**Results for crystals of space group P6_3mc: shear modulus, density and elastic constant C11**

We calculate the shear modulus, density and elastic constant C11 of 20 crystals of space group P6_3mc with SevenNet-l3i5, using SevenNet, and collect the values in the table below.

```
crystal   shear modulus (GPa)  density (g/cm³)  C11 (GPa)
CuO                         4              5.6        139
Hg2SeS                     13              7.3         63
Mg3Te2Se                   14              3.5         55
CaCdGeP2                   14              4.0         60
MgZnSe2                    17              4.0         71
LaAuPb                     17             10.8         96
ScCdGe                     19              6.2        103
CdO                        20              6.2        130
MgCd4O5                    22              5.7        126
Ga2InAs3                   26              5.1         88
Ga2InP3                    35              4.2        108
ZnO                        39              5.4        191
ZrSiC2                     45              4.3        246
MgO                        47              2.7        184
NbGaC2                     56              5.9        330
TiSiC2                     56              3.5        261
Mg2Hf3O8                   58              7.2        295
VSiC2                      66              3.9        355
Mg2Ge3O8                   69              4.7        302
Ga2InN3                    72              6.2        251
```

- Crystals with a higher shear modulus mostly have a higher elastic constant C11 as well.
- Ga2InAs3 departs from this tendency: its shear modulus is higher than that of CuO (26 GPa against 4 GPa), yet its elastic constant C11 is lower (88 GPa against 139 GPa).
- The comparison of Ga2InN3 with NbGaC2 gives another counterexample. Although Ga2InN3 has the higher shear modulus of the two (72 GPa against 56 GPa), its elastic constant C11 is lower than that of NbGaC2, at 251 GPa against 330 GPa.